Table below has 14 point defects in crystals that contain bismuth. Columns: maximum shift of a host atom, outward shift of the neighbours and defect formation energy. All values calculated with PET-OMat-S+D3(BJ) in UPET.

```
crystal       crystal structure                                                                                 defect  max. shift of a host atom (Å)  mean outward shift of neighbours (Å)  defect formation energy (eV)
Bi3SbTe4SeS                   –                     Sb-on-Bi antisite (next to 1 Se and 5 Te), sheet, cell of 20 atoms                           0.08                                -0.050                         0.201
BiSbTe3                     R3m                                                    Sb-on-Bi antisite, cell of 35 atoms                           0.08                                -0.054                         0.230
BiSb5Te6Se3                  Cm                                      Te-on-Sb antisite (site 2 of 5), cell of 30 atoms                           0.13                                 0.007                         0.798
Bi3SbTe6                      –                               Te-on-Bi antisite (site 3 of 3), sheet, cell of 20 atoms                           0.09                                -0.069                         1.070
ZrCoBi             half-Heusler                                                           Co vacancy, cell of 47 atoms                           0.04                                -0.035                         1.493
Bi2Te3                     R-3m  Te vacancy (6-fold site), −2.25% biaxial strain in the (0001) plane, cell of 34 atoms                           0.18                                -0.062                         1.502
Bi4Te3S3                    R3m                                      Te-on-Bi antisite (site 3 of 4), cell of 30 atoms                           0.26                                -0.087                         1.547
Al3GaBiSb3                 Pmm2                                                    Sb-on-Ga antisite, cell of 32 atoms                           0.27                                 0.259                         1.574
Bi4Te3Se3                   R3m                                      Se-on-Bi antisite (site 1 of 4), cell of 30 atoms                           0.24                                -0.032                         1.862
MnBi2Te2Se2                R-3m                                                           Se vacancy, cell of 27 atoms                           0.28                                -0.013                         2.343
Cu3BiSe2ClO8               Pmmn                                                    Cu-on-Se antisite, cell of 30 atoms                           0.35                                 0.211                         2.618
CdBiBrO2                 P2_1/m                                                           Cd vacancy, cell of 29 atoms                           0.62                                 0.173                         4.583
Bi2SeO5                    Aem2                                                           Se vacancy, cell of 31 atoms                           1.06                                 0.532                         6.248
Sc3BiO6                      R3                                             Sc vacancy (site 1 of 3), cell of 39 atoms                           0.41                                 0.207                        10.585
```

Where the maximum shift of a host atom is larger, the outward shift of the neighbours is mostly larger as well. Not all pairs follow. For the Te-on-Bi antisite in Bi4Te3S3, maximum shift of a host atom is 0.26 Å and outward shift of the neighbours is -0.087 Å. For the Co vacancy in ZrCoBi, maximum shift of a host atom is 0.04 Å and outward shift of the neighbours is -0.035 Å. So the larger maximum shift of a host atom comes with the smaller outward shift of the neighbours here.

Largest value of outward shift of the neighbours is for the Se vacancy in Bi2SeO5 (0.532 Å). Smallest is for the Te-on-Bi antisite in Bi4Te3S3 (-0.087 Å). Split the table. The 4 crystals that contain oxygen have a mean outward shift of the neighbours of 0.281 Å. The remaining ones have -0.014 Å.